Crystals that contain carbon: calculated elastic constant C33 and elastic constant C11

For 11 crystals that contain carbon, the elastic constant C33 and elastic constant C11 were calculated with PBEsol using the unnamed plane-wave code, and the results are given below.

| crystal | structure | C33 (GPa) | C11 (GPa) |
|---|---|---|---|
| TiNbC2 | I4_1/amd | 648.20 | 667.4 |
| Zr2HfCN2 | I4/mmm | 564.81 | 502.5 |
| ZrCrCN | P4/mmm | 447.95 | 489.4 |
| Nb2C | CdI2 type | 427.76 | 427.9 |
| MoSiC2 | R3m | 435.15 | 389.8 |
| Nb3P2C | R32 | 406.42 | 294.9 |
| Ti7VC4 | R3m | 291.25 | 284.6 |
| Ti7NbC4 | R3m | 306.57 | 272.4 |
| NbAlPC | P3m1 | 230.52 | 228.8 |
| Si13C | R3 | 216.60 | 202.5 |
| Si3Ge2SnC2 | P3m1 | 264.00 | 173.0 |

The highest elastic constant C11 in the table belongs to TiNbC2 (667.4 GPa), the lowest to Si3Ge2SnC2 (173.0 GPa). Where the elastic constant C33 is higher, the elastic constant C11 is usually higher too. Compare MoSiC2 and Nb2C: the elastic constant C33 is 435.15 GPa for MoSiC2 and 427.76 GPa for Nb2C, yet the elastic constant C11 of MoSiC2, 389.8 GPa, is lower than that of Nb2C, 427.9 GPa.